The electron affinity and ionisation energy in this table rest on calculations with PW91 in VASP and cover 18 films that contain aluminium. The crystal structures come from an earlier relaxation with a different method, PBEsol.

```
crystal	crystal structure	film	electron affinity (eV)	ionisation energy (eV)
LiAlO2(001)	P4_12_12	9.4 Å	2.5	6.37
AlB2N3(100)	I-4m2	4.1 Å	5.2	5.26
Sc2AlN3(100)	Cmc2_1	5.3 Å	2.1	2.89
Al6SbAs3P2(10-10)	P31m	12.0 Å	3.9	5.43
AlIn2P3(010)	Imm2	18.2 Å	4.1	5.32
Al2CS(11-20)	R3m	6.9 Å	3.8	4.88
AlN(110)	–	11 Å, Al at the surface	3.0	5.63
LiAlBr4(100)	Cmmm	16.8 Å	5.4	6.18
Al2AsP(11-20)	R3m	5.9 Å	5.2	5.49
ScAlN2(010)	C2/m	7.6 Å	3.2	3.85
AlInCO(11-20)	P3m1	8.7 Å	4.7	4.85
Al2S3(10-10)	R-3c	7.0 Å	4.1	6.28
InAlN2(110)	I-42d	6.6 Å	4.3	5.29
GaAlP2(11-20)	R3m	5.8 Å	5.1	5.60
Sc2Al5N7(110)	–	11 Å, Sc at the surface	1.9	3.46
ScAlO3(11-20)	R3c	10.1 Å	2.8	6.69
Li2AlCuAs2(11-20)	R3m	8.3 Å	3.4	3.91
AlAgO2(11-20)	P6_3/mmc	7.2 Å	3.7	5.24
```

The electron affinity and the ionisation energy show no clear relation in this table. The table places ScAlO3(11-20) at the top in ionisation energy with 6.69 eV and Sc2AlN3(100) at the bottom with 2.89 eV.